Listed here are 6 single layers that contain iodine together with their energy above the bulk, electron affinity, net spin moment per atom and band gap, each value having been calculated at the rev-vdW-DF2 level in VASP.

```
crystal	energy above the bulk (J/m²)	electron affinity (eV)	net moment per atom (μB)	band gap (eV)
NiPbI4	0.228	5.32	0.333	0.551
NiI2	0.249	5.12	0.667	0.161
LiAgReI6	0.239	5.44	0.333	0.365
MnI2	0.224	4.61	1.667	0.912
Na2ReI6	0.207	5.34	0.333	0.849
TiMnI6	0.248	5.32	0.625	0.342
```

A higher energy above the bulk is usually accompanied by a smaller band gap in this table. Not every crystal fits. MnI2 has a higher energy above the bulk than Na2ReI6 (0.224 J/m² against 0.207 J/m²), but a larger band gap (0.912 eV against 0.849 eV). At the upper end of the range of band gaps stands MnI2 with 0.912 eV, and at the lower end NiI2 with 0.161 eV.